Table of band gap and effective electron mass for crystals that contain zinc

Calculations with optB86b-vdW in VASP 6.6.1 gave the band gap and effective electron mass of the 7 crystals that contain zinc shown below. The geometries come from an earlier relaxation with PBEsol. Mean atomic masses are taken from the formulas, not from the calculations.

```
crystal            band gap (eV)  mean atomic mass (u)  electron mass (mₑ)
Zn2Cd2Te3Se (C2)             0.8                 102.2                0.07
ZnHgSiSe2S2 (P-4)            1.1                  73.7                0.18
Zn2TeS (P-4m2)               0.9                  72.6                0.13
Zn2GeO3 (P3m1)               0.5                  41.9                0.82
MgZn2O3 (P3m1)               1.3                  33.8                0.23
KLuZnH6 (P3m1)               1.1                  31.7                0.40
Mg5Zn2O7 (C2/m)              2.8                  26.0                0.32
```

The effective electron mass and the mean atomic mass broadly move in opposite directions across the table. Zn2GeO3 and Mg5Zn2O7 depart from this. Zn2GeO3 has the larger effective electron mass (0.82 mₑ against 0.32 mₑ), yet its mean atomic mass is higher (41.9 u against 26.0 u). At the two ends of the range in effective electron mass stand Zn2GeO3, with 0.82 mₑ, and Zn2Cd2Te3Se, with 0.07 mₑ.